# Fermi velocity and mean nearest-neighbour distance of crystals that contain antimony

The table lists the Fermi velocity and mean nearest-neighbour distance of 9 crystals that contain antimony, calculated with TM in VASP.

```
crystal	mean Fermi velocity (×10⁵ m/s)	mean nearest-neighbour distance (Å)
InSb (R-3m)	9.8	3.00
MgAuSb (half-Heusler)	6.6	2.79
PtSb (NiAs type)	7.5	2.74
LiMgSb (half-Heusler)	5.8	2.71
SnSb (rock salt)	13.9	3.03
MgAgSb (half-Heusler)	7.0	2.80
Al2SbAs (P4/mmm)	6.2	2.72
AlSb (NiAs type)	8.5	2.83
InNiSb (half-Heusler)	7.2	2.67
```

- The Fermi velocity ranges from 5.8 ×10⁵ m/s for LiMgSb to 13.9 ×10⁵ m/s for SnSb.
- Crystals with a larger mean nearest-neighbour distance mostly have a higher Fermi velocity as well.
- The trend fails for MgAuSb against InNiSb. With the larger mean nearest-neighbour distance (2.79 Å against 2.67 Å), MgAuSb has the lower Fermi velocity (6.6 ×10⁵ m/s against 7.2 ×10⁵ m/s).